Films with (110) faces: ionisation energy, band gap and electron affinity

For 10 films with (110) faces, ionisation energy, band gap and electron affinity were calculated with HSE06@PBE using GPAW. The results are given below. Structures used here come from an earlier relaxation with PBEsol.

```
crystal     crystal structure              film  ionisation energy (eV)  band gap (eV)  electron affinity (eV)
GaAs(110)         zinc blende            10.1 Å                     5.3           1.31                    3.96
Si(110)               diamond  15.4 Å, H-capped                     5.0           1.48                    3.51
PbS(110)            rock salt            12.5 Å                     4.9           1.56                    3.35
KNaSe(110)       half-Heusler            10.3 Å                     4.5           2.73                    1.75
TlBr(110)           rock salt            18.6 Å                     5.7           2.86                    2.83
GeO2(110)              rutile            15.7 Å                     9.2           3.15                    6.01
MgO(110)            rock salt            11.9 Å                     6.0           3.72                    2.27
NaBr(110)           rock salt            12.6 Å                     6.8           4.81                    2.03
CsCl(110)           CsCl type            17.2 Å                     6.4           5.69                    0.75
LiCl(110)           rock salt             9.0 Å                     7.6           6.27                    1.32
```

Electron affinity and band gap tend to move in opposite directions here. Crystals with a larger electron affinity mostly show a smaller band gap. The tendency does not hold for GeO2(110) compared with PbS(110). With electron affinity values of 6.01 eV and 3.35 eV, their band gaps are 3.15 eV and 1.56 eV, so the band gap of GeO2(110) is larger. Likewise, MgO(110) has a larger electron affinity than KNaSe(110) (2.27 eV against 1.75 eV) and yet a band gap that is larger (3.72 eV against 2.73 eV). GeO2(110) has the largest electron affinity, at 6.01 eV. CsCl(110) has the smallest, at 0.75 eV.